**Crystals that contain aluminium: calculated mean nearest-neighbour distance, Poisson's ratio and Debye temperature**

The table below lists the mean nearest-neighbour distance, Poisson's ratio and Debye temperature of 12 crystals that contain aluminium, calculated with PET-OMat-S in UPET 0.3.1. Unlike the other columns, the mean atomic mass is obtained from the formula rather than from the calculations.

| crystal | structure | mean nearest-neighbour distance (Å) | Poisson's ratio | mean atomic mass (u) | elastic Debye temperature (K) |
|---|---|---|---|---|---|
| Ti4Al3Si4Ge | C2 | 2.5938 | 0.269 | 38.12 | 524.8 |
| Al3GaSb3P | R3m | 2.5383 | 0.258 | 68.37 | 300.2 |
| Al5Sb2As2P | Cm | 2.4936 | 0.256 | 55.92 | 351.4 |
| YAl4N5 | R-3m | 2.1019 | 0.226 | 26.69 | 855.0 |
| Al4Ni3Cu | P4/mmm | 2.5079 | 0.302 | 43.44 | 488.6 |
| TiAlCN | P4/mmm | 2.1120 | 0.253 | 25.22 | 895.5 |
| TaAlRu2 | Heusler | 2.6777 | 0.278 | 102.52 | 438.9 |
| AlAgTe2 | P-3m1 | 2.8983 | 0.442 | 97.51 | 116.5 |
| Al2GaB2N5 | R3m | 1.7056 | 0.288 | 21.53 | 840.3 |
| Al2Ru | Fddd | 2.5927 | 0.264 | 51.68 | 532.0 |
| Al2NiAgRu | I4mm | 2.5620 | 0.291 | 64.32 | 413.2 |
| Al3Ga2Sb4P | R3m | 2.5932 | 0.255 | 73.84 | 286.6 |

The mean atomic mass and the Debye temperature tend to move in opposite directions: where the mean atomic mass is higher, the Debye temperature is mostly lower. TaAlRu2 and Al3GaSb3P run against this tendency. TaAlRu2 has the higher mean atomic mass of the two (102.52 u and 68.37 u), while its Debye temperature is higher (438.9 K and 300.2 K). With 895.5 K, the Debye temperature of TiAlCN is the highest in the table. That of AlAgTe2, 116.5 K, is the lowest. The 3 crystals that contain nitrogen have a mean Debye temperature of 863.6 K, while the others average 383.6 K.